Here we look at 11 crystals that contain arsenic. Their volume per atom and density, given in the table, come from calculations with rev-vdW-DF2 carried out in VASP 6.6.1. Note that the column for the mean atomic mass comes from the formula alone and not from the calculations.

| crystal | structure | volume per atom (Å³) | mean atomic mass (u) | density (g/cm³) |
|---|---|---|---|---|
| Sn2SbAsTe5 | P3m1 | 31.105 | 119.1 | 6.36 |
| GaInAsCl | P3m1 | 27.405 | 73.7 | 4.47 |
| Pb3As4P2Cl4 | P3m1 | 26.739 | 86.5 | 5.37 |
| Al3Sb3As4P2 | Cm | 24.395 | 67.3 | 4.58 |
| MgIrAs2 | R3m | 23.647 | 91.6 | 6.43 |
| BSbAs2 | P3m1 | 22.537 | 70.6 | 5.20 |
| Co2AsPSe6 | Cm | 20.947 | 69.8 | 5.53 |
| AsS | NiAs type | 18.828 | 53.5 | 4.72 |
| Ga3Sb2As2N3 | R3m | 16.955 | 64.5 | 6.31 |
| MoAs | WC type | 16.221 | 85.4 | 8.75 |
| InB3As2N2 | Pmm2 | 14.554 | 40.6 | 4.64 |

If we order the crystals by volume per atom, the mean atomic mass mostly increases along the list, so a larger volume per atom tends to come with a higher mean atomic mass. Al3Sb3As4P2 and MoAs go against this tendency. Al3Sb3As4P2 has the larger volume per atom (24.395 Å³ against 16.221 Å³), yet its mean atomic mass is lower: 67.3 u against 85.4 u.